Listed below are the density and mean nearest-neighbour distance of 11 crystals of space group C2/m that contain nitrogen, as obtained from calculations at the CHGNet 0.3.0 level with the chgnet package. The mean atomic mass requires no calculation of the kind reported here, since it is fixed by the chemical formula.

\begin{tabular}{lrrr}
\hline
crystal & mean atomic mass (u) & density (g/cm³) & mean nearest-neighbour distance (Å) \\
\hline
ScAlN2 & 25.0 & 4.1 & 2.10 \\
Sc3AlN4 & 27.2 & 4.2 & 2.15 \\
CaCd2C3N6 & 32.1 & 3.8 & 1.53 \\
Sc4AlInN6 & 33.8 & 5.0 & 2.17 \\
Ti5NbN6 & 34.7 & 5.9 & 2.12 \\
Sc2AlIn2N5 & 41.7 & 6.0 & 2.19 \\
La4B2N5 & 58.8 & 6.4 & 1.94 \\
Zr5HfN6 & 59.9 & 8.2 & 2.27 \\
ZrHfN2 & 74.4 & 10.3 & 2.27 \\
TaNbN2 & 75.5 & 11.4 & 2.16 \\
Hf4CN3 & 96.0 & 13.4 & 2.27 \\
\hline
\end{tabular}

For most pairs of crystals in the table, the one with the higher density also has the larger mean nearest-neighbour distance. La4B2N5 and Sc3AlN4 go against this tendency. La4B2N5 has the higher density of the two (6.4 g/cm³ against 4.2 g/cm³). Yet its mean nearest-neighbour distance is smaller: 1.94 Å against 2.15 Å. A further exception concerns TaNbN2 and Sc2AlIn2N5: TaNbN2 has the higher density (11.4 g/cm³ against 6.0 g/cm³), yet its mean nearest-neighbour distance is smaller than that of Sc2AlIn2N5 (2.16 Å against 2.19 Å).